Calculations with PW91 in GPAW gave the minimum direct gaps listed here. The table holds 12 crystals that contain silicon. Geometry: relaxed with PBEsol before the calculations shown here. The mean atomic mass is not a calculated result. It follows from the formula.

```
crystal       structure  minimum direct gap (eV)  mean atomic mass (u)
SiO2           P4_32_12                      6.1                    20
SiO2             C222_1                      6.3                    20
SiO2             P3_121                      6.2                    20
SiO2               Imma                      5.4                    20
SiO2             P6_422                      5.9                    20
SiO2           I4_1/amd                      6.9                    20
SiC                P3m1                      3.1                    20
Mg2Si      antifluorite                      1.8                    26
Si3Ge3N8             C2                      3.1                    30
Si3Ge3N8             Cc                      3.5                    30
SiS2             P3_221                      2.5                    31
HfSiSn2O8          P2/m                      2.2                    48
```

Mean atomic mass and minimum direct gap tend to move in opposite directions. Where the mean atomic mass is higher, the minimum direct gap is usually smaller. Compare SiS2 with Mg2Si. SiS2 has the higher mean atomic mass: 31 u against 26 u. Its minimum direct gap is larger, though: 2.5 eV against 1.8 eV. SiO2 (I4_1/amd) has the largest minimum direct gap, at 6.9 eV. Mg2Si has the smallest, at 1.8 eV.